We ran PBEsol calculations in the unnamed plane-wave code for 17 point defects in crystals that contain vanadium. The table gives the resulting density of states near the Fermi level and distance to the site's neighbours for each of them.

```json
[
  {"crystal": "V2ZnO4", "crystal structure": "I4_1/amd", "defect": "Sn-doped, cell of 28 atoms", "DOS within 0.4 eV of the Fermi level (states/eV per atom)": 0.5, "mean distance to neighbours (Å)": 2.0745},
  {"crystal": "V2N3", "crystal structure": "P-3m1", "defect": "Ni-doped, cell of 35 atoms", "DOS within 0.4 eV of the Fermi level (states/eV per atom)": 0.4, "mean distance to neighbours (Å)": 2.0965},
  {"crystal": "TiVMo2N4", "crystal structure": "P-3m1", "defect": "25% O", "DOS within 0.4 eV of the Fermi level (states/eV per atom)": 0.5, "mean distance to neighbours (Å)": 2.1920},
  {"crystal": "ZrVN2", "crystal structure": "P-3m1", "defect": "Ta-doped, −4.5% biaxial strain in the (0001) plane, cell of 36 atoms", "DOS within 0.4 eV of the Fermi level (states/eV per atom)": 0.5, "mean distance to neighbours (Å)": 2.2372},
  {"crystal": "TaVC2", "crystal structure": "R-3m", "defect": "Pb-doped, cell of 28 atoms", "DOS within 0.4 eV of the Fermi level (states/eV per atom)": 0.4, "mean distance to neighbours (Å)": 2.3142},
  {"crystal": "Zr4Ta3VC4N4", "crystal structure": "P3m1", "defect": "Bi-doped, cell of 32 atoms", "DOS within 0.4 eV of the Fermi level (states/eV per atom)": 0.5, "mean distance to neighbours (Å)": 2.4619},
  {"crystal": "V7Co", "crystal structure": "Im-3m", "defect": "Mo-doped, cell of 32 atoms", "DOS within 0.4 eV of the Fermi level (states/eV per atom)": 1.2, "mean distance to neighbours (Å)": 2.5455},
  {"crystal": "VW3Si6Ge2", "crystal structure": "C2/m", "defect": "Ga-doped, cell of 36 atoms", "DOS within 0.4 eV of the Fermi level (states/eV per atom)": 0.3, "mean distance to neighbours (Å)": 2.6510},
  {"crystal": "V3Ir", "crystal structure": "Pm-3n", "defect": "Pt-doped, cell of 32 atoms", "DOS within 0.4 eV of the Fermi level (states/eV per atom)": 0.9, "mean distance to neighbours (Å)": 2.6632},
  {"crystal": "TiVSi4", "crystal structure": "Amm2", "defect": "Zr-doped, cell of 36 atoms", "DOS within 0.4 eV of the Fermi level (states/eV per atom)": 0.5, "mean distance to neighbours (Å)": 2.6948},
  {"crystal": "VIr3", "crystal structure": "Cu3Au type", "defect": "Nb-doped, cell of 32 atoms", "DOS within 0.4 eV of the Fermi level (states/eV per atom)": 0.6, "mean distance to neighbours (Å)": 2.7216},
  {"crystal": "VPt3", "crystal structure": "I4/mmm", "defect": "Pd-doped, cell of 32 atoms", "DOS within 0.4 eV of the Fermi level (states/eV per atom)": 0.9, "mean distance to neighbours (Å)": 2.7278},
  {"crystal": "V", "crystal structure": "bcc", "defect": "Bi-doped, cell of 32 atoms", "DOS within 0.4 eV of the Fermi level (states/eV per atom)": 1.4, "mean distance to neighbours (Å)": 2.7332},
  {"crystal": "V3Pd", "crystal structure": "Pm-3n", "defect": "8.33% Mo", "DOS within 0.4 eV of the Fermi level (states/eV per atom)": 1.3, "mean distance to neighbours (Å)": 2.7784},
  {"crystal": "TiVTe4", "crystal structure": "–", "defect": "Bi-doped, sheet, cell of 36 atoms", "DOS within 0.4 eV of the Fermi level (states/eV per atom)": 0.7, "mean distance to neighbours (Å)": 2.8952},
  {"crystal": "HfVMo2", "crystal structure": "P2/m", "defect": "25% Ta", "DOS within 0.4 eV of the Fermi level (states/eV per atom)": 1.0, "mean distance to neighbours (Å)": 2.9539},
  {"crystal": "TaV2", "crystal structure": "cubic Laves", "defect": "25% Sc", "DOS within 0.4 eV of the Fermi level (states/eV per atom)": 1.5, "mean distance to neighbours (Å)": 3.0047}
]
```

In most cases, the crystal with the higher density of states near the Fermi level also has the larger distance to the site's neighbours. Sn-doped V2ZnO4 and Ga-doped VW3Si6Ge2 go against this tendency. With a density of states near the Fermi level of 0.5 states/eV per atom, Sn-doped V2ZnO4 is above Ga-doped VW3Si6Ge2 (0.3 states/eV per atom), while the distance to the site's neighbours of Sn-doped V2ZnO4, 2.0745 Å, is smaller than that of Ga-doped VW3Si6Ge2, 2.6510 Å. Among the entries, 4 crystals contain nitrogen. Their density of states near the Fermi level averages 0.5 states/eV per atom, and that of the other crystals 0.9 states/eV per atom.